### Crystals that contain tellurium: mean nearest-neighbour distance and density

The table covers 9 crystals that contain tellurium. Its columns give the mean nearest-neighbour distance and density, as calculated with MACE-MPA-0 in MACE.

| crystal | mean nearest-neighbour distance (Å) | density (g/cm³) |
|---|---|---|
| SnPbTeSe (P4/mmm) | 3.151 | 6.9 |
| MnTe2 (Pa-3) | 2.758 | 6.9 |
| Tl2CdGeTe4 (I-42m) | 2.917 | 6.8 |
| EuZnTe2 (R-3m) | 3.033 | 6.6 |
| La2TeO2 (I4/mmm) | 2.620 | 6.5 |
| Cd4TeSeS2 (C2/m) | 2.765 | 6.4 |
| Ge2TeSe (Pm) | 2.698 | 5.6 |
| AlCuTe2 (Ama2) | 2.599 | 5.1 |
| LiInTeSe (I2_12_12_1) | 2.648 | 4.5 |

- Among these crystals, the mean nearest-neighbour distance is largest for SnPbTeSe and smallest for AlCuTe2. The values are 3.151 Å and 2.599 Å.
- Crystals with a higher density mostly have a larger mean nearest-neighbour distance as well.
- MnTe2 and EuZnTe2 are an exception. MnTe2 has the higher density (6.9 g/cm³ against 6.6 g/cm³). Yet its mean nearest-neighbour distance is smaller, at 2.758 Å against 3.033 Å.
- An additional exception involves La2TeO2 and Ge2TeSe. La2TeO2 has a higher density, with 6.5 g/cm³ against 5.6 g/cm³ for Ge2TeSe. Its mean nearest-neighbour distance of 2.620 Å is nevertheless smaller than the 2.698 Å of Ge2TeSe.